### Crystals of four elements, computed effective hole mass and minimum direct gap

The table lists effective hole mass and minimum direct gap for 8 crystals of four elements. All values were calculated with rSCAN in GPAW. The crystal structures were relaxed beforehand with PBE, a different method.

```
crystal      structure  hole mass (mₑ)  minimum direct gap (eV)
Y2HfTiO7            Cm            1.59                    4.771
LiGaAsCl    I2_12_12_1            0.76                    1.428
Al2GaBN4            Pm            0.68                    4.139
AlGaBN3           P3m1            0.65                    3.772
GaCuAsBr    I2_12_12_1            0.56                    0.504
Al4GaAs2P3        Imm2            0.40                    1.791
GaAuAsCl    I2_12_12_1            0.35                    0.925
AlGaCu2Se4         I-4            0.30                    0.762
```

Crystals with a larger effective hole mass mostly have a larger minimum direct gap as well. LiGaAsCl and AlGaBN3 break the trend. The effective hole mass is larger for LiGaAsCl (0.76 mₑ) than for AlGaBN3 (0.65 mₑ). The minimum direct gap is smaller for LiGaAsCl (1.428 eV) than for AlGaBN3 (3.772 eV). Y2HfTiO7 has the largest effective hole mass in the table, 1.59 mₑ. The smallest effective hole mass belongs to AlGaCu2Se4, with 0.30 mₑ.